Crystals that contain aluminium: minimum direct gap and effective electron mass

For 16 crystals that contain aluminium, the table gives the minimum direct gap and effective electron mass as calculated with PBEsol in CP2K 2026.2. We relax the crystal structures with PBE before these calculations. The mean atomic mass is not a calculated result. It follows from the formula.

```
crystal     structure  minimum direct gap (eV)  mean atomic mass (u)  electron mass (mₑ)
Al6GaSb7          R3m                      0.5                 77.42               0.061
Al2AsP          P2_13                      0.6                 39.96               0.088
Al4SbAs3           Cm                      0.9                 56.81               0.106
ScAlIn2N4       P-42m                      1.5                 44.70               0.209
SrAl2SnO6         R32                      0.7                 35.63               0.240
Y2ScAlN4        P-42m                      0.8                 38.22               0.327
Al2AsP             C2                      1.4                 39.96               0.333
Al3GaO6           R-3                      4.4                 24.67               0.348
Al3GaB2N6        P3m1                      3.4                 21.36               0.408
Sc4Al3InN8       C2/m                      1.4                 30.48               0.466
LaSc2AlO6         R32                      3.5                 35.18               0.541
LaYAl2O6        I-42m                      3.5                 37.78               0.583
SrHfAl2O6         R32                      3.7                 41.61               0.609
SrTiAl2O6         R32                      2.0                 28.54               1.267
LaNb2AlO8          C2                      2.5                 39.97               2.486
NbAlO4           P2_1                      2.6                 30.65               2.493
```

In most cases, a larger minimum direct gap goes together with a larger effective electron mass. Compare Al3GaO6 with SrTiAl2O6: Al3GaO6 has the larger minimum direct gap, 4.4 eV against 2.0 eV, while its effective electron mass of 0.348 mₑ is smaller than the 1.267 mₑ of SrTiAl2O6. NbAlO4 shows the largest effective electron mass in the table, at 2.493 mₑ, while Al6GaSb7 has the smallest, at 0.061 mₑ.